In this exercise we look at 7 crystals that contain magnesium. Their densities of states near the Fermi level were calculated with LDA (VWN), using FLEUR MaX-R8.1, and are listed in the table. Structures were not relaxed with the method used here but earlier, with PBEsol. Mean atomic masses come straight from the formula, not from the calculations.

| crystal | DOS within 0.2 eV of the Fermi level (states/eV per atom) | mean atomic mass (u) |
|---|---|---|
| YMg (CsCl type) | 1.269 | 56.6 |
| MgAl2Cu (Cmcm) | 0.272 | 35.5 |
| MgH2 (fluorite) | 0.088 | 8.8 |
| Mg3Ag (P6_3/mmc) | 0.327 | 45.2 |
| Li2MgSb (P6_3/mmc) | 0.459 | 40.0 |
| MgZnHgTe3 (P3m1) | 0.500 | 112.2 |
| Mg2Sb (I4/mmm) | 0.291 | 56.8 |

Looking at the density of states near the Fermi level column, the highest value belongs to YMg (1.269 states/eV per atom) and the lowest to MgH2 (0.088 states/eV per atom). In most cases, a crystal with a higher density of states near the Fermi level also has a higher mean atomic mass. The tendency does not hold for Li2MgSb and Mg2Sb: Li2MgSb has the higher density of states near the Fermi level, 0.459 states/eV per atom against 0.291 states/eV per atom, but a lower mean atomic mass, 40.0 u against 56.8 u.